# Calculated effective electron mass and mean nearest-neighbour distance for crystals of space group P3m1

The table below lists the effective electron mass and mean nearest-neighbour distance of 14 crystals of space group P3m1, all calculated with LDA in GPAW.

| crystal | electron mass (mₑ) | mean nearest-neighbour distance (Å) |
|---|---|---|
| MgCd2Te3 | 0.087 | 2.758 |
| ZrPI | 0.621 | 2.665 |
| MgZnTe2 | 0.112 | 2.634 |
| GaIn3Se3S | 0.072 | 2.543 |
| W2Te2SeS | 0.510 | 2.536 |
| Cd8SeS7 | 0.094 | 2.495 |
| Mg3TeS2 | 0.228 | 2.471 |
| W3MoSe6S2 | 0.669 | 2.467 |
| Al2GaAs3 | 0.080 | 2.438 |
| Ga2AsP | 0.152 | 2.378 |
| LiInS2 | 0.162 | 2.372 |
| SrAlSiH | 0.240 | 2.101 |
| YAl2GaN4 | 0.247 | 1.939 |
| InAlN2 | 0.164 | 1.938 |

For these crystals, knowing the effective electron mass doesn't tell you much about the mean nearest-neighbour distance. The largest mean nearest-neighbour distance in the table belongs to MgCd2Te3 (2.758 Å). The smallest belongs to InAlN2 (1.938 Å).